Band gap, surface energy and mean nearest-neighbour distance for a set of films that contain indium

The table below gives the band gap, surface energy and mean nearest-neighbour distance of 6 films that contain indium, calculated with PBE+D3 in CP2K 2026.2.

| crystal | crystal structure | film | band gap (eV) | surface energy (J/m²) | mean nearest-neighbour distance (Å) |
|---|---|---|---|---|---|
| InSb(11-20) | wurtzite | 11.7 Å | 0.728 | 0.4 | 2.845 |
| GaIn2Sb3(010) | Imm2 | 13.5 Å | 0.259 | 0.5 | 2.761 |
| In3Sb2As(010) | Imm2 | 6.9 Å | 0.410 | 0.5 | 2.757 |
| GaIn2Sb2As(010) | Imm2 | 6.7 Å | 0.000 | 0.6 | 2.697 |
| GaInSbP(11-20) | R3m | 8.5 Å | 0.995 | 0.6 | 2.491 |
| InP(10-10) | wurtzite | 10.8 Å | 0.987 | 0.7 | 2.534 |

In the table, InP(10-10) has the highest surface energy and InSb(11-20) the lowest surface energy, with values of 0.7 J/m² and 0.4 J/m² respectively. The mean nearest-neighbour distance and the surface energy tend to move in opposite directions: crystals with a larger mean nearest-neighbour distance mostly show a lower surface energy. For InP(10-10) and GaInSbP(11-20) the tendency is reversed. The mean nearest-neighbour distance is 2.534 Å for InP(10-10) and 2.491 Å for GaInSbP(11-20), while the surface energy is 0.7 J/m² and 0.6 J/m², so that the surface energy of InP(10-10) is higher despite its larger mean nearest-neighbour distance.